Table of band gaps for crystals of two elements

Here the calculated band gaps are shown for 11 crystals of two elements. The values come from revPBE calculations carried out in GPAW 26.7.0. The calculations start from structures that were relaxed earlier with PBEsol. No calculation is involved in the mean atomic mass, which is obtained from the formula. The band gaps obtained with revPBE usually fall below those found in measurements.

```
crystal	structure	mean atomic mass (u)	band gap (eV)
CO2	P6_222	14.67	6.294
Si3N4	I-43d	20.04	4.172
BaBr2	P-62m	99.05	3.936
KH	rock salt	20.05	3.659
BAs	zinc blende	42.87	1.279
CaH2	P6_3/mmc	14.03	0.833
YIr2	cubic Laves	157.78	0.000
LuBi2	Cmce	197.64	0.000
RuSi	CsCl type	64.58	0.000
LuS	zinc blende	103.52	0.000
NbN	NiAs type	53.46	0.000
```

As a general tendency, the mean atomic mass and the band gap move in opposite directions: crystals whose mean atomic mass is higher usually have a smaller band gap. CaH2 and BaBr2 are one counterexample. The mean atomic mass of BaBr2 (99.05 u) is higher than that of CaH2 (14.03 u), but the band gap of BaBr2 (3.936 eV) is larger than that of CaH2 (0.833 eV).